## Crystals of two elements and their calculated band gaps

For this numerical experiment the band gaps of 9 crystals of two elements were calculated with PBE0, using the unnamed code, and the results are collected in the following table. Before these calculations, the crystal structures had been relaxed with r2SCAN. No calculation was needed for the mean atomic mass, which is obtained directly from the chemical formula.

```
crystal	mean atomic mass (u)	band gap (eV)
TiO2 (P2_1/c)	27	4.6
MnO2 (P4_2nm)	29	3.0
ZrO2 (P2_1/c)	41	6.0
ZrO2 (P4_2/nmc)	41	6.5
SnO2 (P4_2/nmc)	50	3.3
AlAs (wurtzite)	51	3.0
FeAs2 (Pnnm)	69	2.0
HfO2 (P4_2/nmc)	70	7.1
HfO2 (P2_1/c)	70	6.4
```

Of all the crystals listed, HfO2 (P4_2/nmc) shows the largest band gap (7.1 eV) and FeAs2 the smallest (2.0 eV). No evident connection between the band gap and the mean atomic mass can be read from the table.